# Crystals with the half-Heusler structure and their volume per atom, band gap and Fermi velocity

We calculate the volume per atom, band gap and Fermi velocity of 11 crystals with the half-Heusler structure with rSCAN in GPAW 26.7.0, and the following table reports the results.

| crystal | volume per atom (Å³) | band gap (eV) | mean Fermi velocity (×10⁵ m/s) |
|---|---|---|---|
| NiMoSi | 14.430 | 0.00 | 1.749 |
| NiReAs | 14.751 | 0.00 | 1.951 |
| AlCuPt | 15.568 | 0.00 | 9.646 |
| ZnAlCo | 14.530 | 0.00 | 5.708 |
| NiReP | 13.659 | 0.00 | 2.244 |
| LuCdSn | 26.120 | 0.00 | 6.404 |
| ZnAlPd | 16.985 | 0.00 | 10.755 |
| ZnAlAu | 18.173 | 0.00 | 12.501 |
| ZnAlPt | 17.100 | 0.00 | 10.251 |
| VNiSi | 13.485 | 0.00 | 1.418 |
| LuHgSn | 26.683 | 0.00 | 6.222 |

For the volume per atom, LuHgSn marks the upper end of the table at 26.683 Å³, and VNiSi marks the lower end at 13.485 Å³. The table shows a general tendency for the volume per atom to rise as the Fermi velocity rises. One exception concerns ZnAlPd and LuHgSn: ZnAlPd has the higher Fermi velocity, 10.755 ×10⁵ m/s compared with 6.222 ×10⁵ m/s, but its volume per atom, 16.985 Å³, is smaller than the 26.683 Å³ of LuHgSn. The tendency fails again for ZnAlPt and LuCdSn. ZnAlPt has the higher Fermi velocity, 10.251 ×10⁵ m/s against 6.404 ×10⁵ m/s, while its volume per atom of 17.100 Å³ remains smaller than the 26.120 Å³ we find for LuCdSn. For the 4 crystals that contain nickel, the volume per atom averages 14.081 Å³. The remaining crystals average 19.308 Å³.